For 12 crystals that contain lead, the density and volume per atom were calculated with r2SCAN using VASP, and the results are collected below. The mean atomic mass was obtained from the formula of each crystal, not calculated.

| crystal | density (g/cm³) | mean atomic mass (u) | volume per atom (Å³) |
|---|---|---|---|
| SiPbO4 (I-4) | 4.62 | 49.88 | 17.926 |
| Si5GePbC5 (Cm) | 5.10 | 40.03 | 13.036 |
| Cd3HgPb2Te4Se2 (Cm) | 6.71 | 135.05 | 33.411 |
| MgPb2Te2Se (I4mm) | 7.03 | 128.81 | 30.437 |
| Pb3As2O8 (C2) | 7.47 | 69.19 | 15.386 |
| LiPb (Pmmn) | 7.48 | 107.07 | 23.760 |
| PbZrO3 (cubic perovskite) | 8.03 | 69.28 | 14.325 |
| Zr2Pb3O7 (I4/mmm) | 8.36 | 76.34 | 15.170 |
| ZrSnPb2O6 (Fm-3m) | 8.56 | 72.03 | 13.979 |
| SiPb3O8 (Immm) | 8.66 | 64.81 | 12.429 |
| HgPbTe2 (P4/mmm) | 8.66 | 165.75 | 31.778 |
| Au4GePb (I-4m2) | 14.30 | 177.95 | 20.662 |

- Across the table, a larger volume per atom and a higher mean atomic mass generally occur together.
- Compared with ZrSnPb2O6, SiPbO4 has a larger volume per atom (17.926 Å³ versus 13.979 Å³) and yet a lower mean atomic mass (49.88 u versus 72.03 u).
- Grouping the crystals by whether they contain tellurium gives a mean volume per atom of 31.875 Å³ for the 3 that do and 16.297 Å³ for the others.
- Of all entries, Cd3HgPb2Te4Se2 has the largest volume per atom, at 33.411 Å³, and SiPb3O8 the smallest volume per atom, at 12.429 Å³.